This memo covers 10 point defects in crystals that contain gallium. For each, maximum atomic spin moment and gap between filled and empty levels were calculated with HSE06, using VASP 6.6.1. The crystal structures were relaxed beforehand with PBEsol.

| crystal | crystal structure | defect | max. spin moment of an atom (μB) | gap between filled and empty levels (eV) |
|---|---|---|---|---|
| GaInSb2 | P3m1 | Sb-on-In antisite, cell of 36 atoms | 0.00 | 0.0 |
| Al2Ga2InAs5 | R3m | As vacancy (next to 1 Ga and 3 In), cell of 29 atoms | 0.13 | 0.0 |
| GaAlP2 | R3m | Al-on-P antisite (next to 1 Al and 3 Ga), cell of 28 atoms | 0.16 | 0.0 |
| AlGaInSb3 | Imm2 | Sb interstitial, cell of 31 atoms | 0.16 | 0.2 |
| ScAl2Ga3As6 | P31m | Ti-doped, cell of 36 atoms | 0.04 | 0.2 |
| GaTe | – | Bi-doped, sheet, cell of 36 atoms | 0.18 | 0.4 |
| GaInAs2 | P3m1 | As-on-In antisite, cell of 36 atoms | 0.00 | 0.4 |
| GaS | – | Pb-doped, sheet, cell of 36 atoms | 0.18 | 0.7 |
| AlGa3SbAs2P | Cm | P interstitial, cell of 33 atoms | 0.25 | 0.8 |
| Ga2O3 | R-3c | Gd-doped, cell of 40 atoms | 6.84 | 4.4 |

Sorting by maximum atomic spin moment roughly sorts by gap between filled and empty levels too. A larger maximum atomic spin moment mostly means a larger gap between filled and empty levels. The Al-on-P antisite in GaAlP2 and the As-on-In antisite in GaInAs2 do not fit. With 0.16 μB against 0.00 μB, the Al-on-P antisite in GaAlP2 has the larger maximum atomic spin moment. Its gap between filled and empty levels, 0.0 eV, is nonetheless smaller than that of the As-on-In antisite in GaInAs2, 0.4 eV.